Calculated volume per atom, formation energy and density for crystals that contain germanium

Table of volume per atom, formation energy and density for 11 crystals that contain germanium. The calculations were done in SevenNet 0.13.0 with SevenNet-l3i5. Mean atomic mass is worked out from the formula, not computed in the runs.

| crystal | structure | volume per atom (Å³) | mean atomic mass (u) | formation energy (eV/atom) | density (g/cm³) |
|---|---|---|---|---|---|
| Si4GeC5 | I-4 | 10.9 | 24.5 | -0.1376 | 3.7 |
| TiSiGeO6 | P2 | 17.0 | 27.2 | -2.4581 | 2.6 |
| Zn2Si2GeO8 | C2/m | 11.5 | 29.8 | -1.9800 | 4.3 |
| Na4SiGeS6 | Cm | 25.2 | 32.1 | -0.9269 | 2.1 |
| Sc2ZnGeN4 | P-6m2 | 12.6 | 35.5 | -0.6821 | 4.7 |
| Zr3GeO8 | Amm2 | 11.6 | 39.5 | -2.7810 | 5.7 |
| Zn3Ge3P4F4 | Imm2 | 18.3 | 43.9 | -0.7897 | 4.0 |
| Ru4Si3Ge | R3 | 13.7 | 70.1 | -0.5504 | 8.5 |
| GeSn2C | P3m1 | 22.6 | 80.5 | 0.5969 | 5.9 |
| GeTe | R3m | 28.4 | 100.1 | -0.0976 | 5.8 |
| Pt4Si3Ge3 | P-6m2 | 17.2 | 108.2 | -0.4518 | 10.5 |

Mean atomic mass and density tend to go up together here: where the mean atomic mass is higher, the density is mostly higher as well. Not every pair follows it. For Na4SiGeS6 the mean atomic mass is 32.1 u and for Si4GeC5 it is 24.5 u, but the density of Na4SiGeS6 (2.1 g/cm³) is lower than that of Si4GeC5 (3.7 g/cm³). For Na4SiGeS6, the heavier atoms are outweighed by a larger volume per atom: 25.2 Å³, compared with 10.9 Å³ for Si4GeC5. That is why Na4SiGeS6 is the less dense of the two. The density runs from 2.1 g/cm³ for Na4SiGeS6 up to 10.5 g/cm³ for Pt4Si3Ge3.